# Formation energy and transverse speed of sound in crystals of space group P-6m2

The formation energy and transverse speed of sound of 16 crystals of space group P-6m2 follow. They were calculated with MACE, using MACE-MPA-0.

\begin{tabular}{lrr}
\hline
crystal & formation energy (eV/atom) & transverse speed of sound (km/s) \\
\hline
GaInBi2O6 & -1.5749 & 2.4 \\
ScAlIn2O6 & -2.5278 & 3.6 \\
Lu2ScGaS6 & -1.5465 & 2.2 \\
MnCoRh6 & -0.0322 & 3.0 \\
Zr5Hf3N8 & -1.7322 & 3.9 \\
YMn6Ge5Sn & -0.3097 & 3.2 \\
In2Ni3Ag & -0.0474 & 2.2 \\
Ru7Si4 & -0.2526 & 2.4 \\
Co4PtGe & 0.0261 & 2.1 \\
Nb3CN2 & -0.7354 & 3.9 \\
Nb4VC2N3 & -0.6926 & 4.3 \\
Lu2Se2S & -1.6726 & 1.8 \\
Co3Cu & 0.0573 & 2.9 \\
YMn6Si3Ge2Sn & -0.3162 & 3.4 \\
RbPb2AsBr2 & -0.8928 & 1.4 \\
Zn3Pt & -0.2124 & 1.8 \\
\hline
\end{tabular}

The highest formation energy belongs to Co3Cu, at 0.0573 eV/atom. The lowest formation energy belongs to ScAlIn2O6, at −2.5278 eV/atom. The formation energy does not predict the transverse speed of sound here. No clear tendency is visible. Split the table. The 3 crystals that contain cobalt average 0.0171 eV/atom in formation energy. The others average −0.9625 eV/atom.